For 9 crystals of space group Cmc2_1, the volume per atom and density were calculated with PBEsol, using VASP 6.6.1. The results are collected in the table that follows. The column for mean atomic mass stands apart from the others, since it is obtained from the formula alone.

| crystal | mean atomic mass (u) | volume per atom (Å³) | density (g/cm³) |
|---|---|---|---|
| AlN | 20.49 | 9.23 | 3.7 |
| GaAl3N4 | 25.84 | 10.68 | 4.0 |
| Ga3AlN4 | 36.52 | 11.13 | 5.4 |
| ZnO | 40.69 | 11.84 | 5.7 |
| Si2N2O | 20.04 | 12.00 | 2.8 |
| AlIn2N3 | 49.77 | 13.55 | 6.1 |
| HBr | 40.46 | 21.22 | 3.2 |
| Ga2InAs3 | 79.84 | 24.38 | 5.4 |
| InCl | 75.13 | 27.33 | 4.6 |

Of all the entries, InCl shows the largest volume per atom and AlN the smallest: 27.33 Å³ against 9.23 Å³. A higher mean atomic mass usually goes along with a larger volume per atom, although the pattern is not strict. The tendency does not hold everywhere. For GaAl3N4, the mean atomic mass is 25.84 u, above the 20.04 u of Si2N2O, but the volume per atom of GaAl3N4, 10.68 Å³, is smaller than that of Si2N2O, 12.00 Å³. Those 5 crystals that contain nitrogen average 11.32 Å³ in volume per atom, while the remaining ones average 21.19 Å³. Although their mean atomic masses are almost equal (40.69 u for ZnO, 40.46 u for HBr), the two differ markedly in volume per atom, at 11.84 Å³ and 21.22 Å³.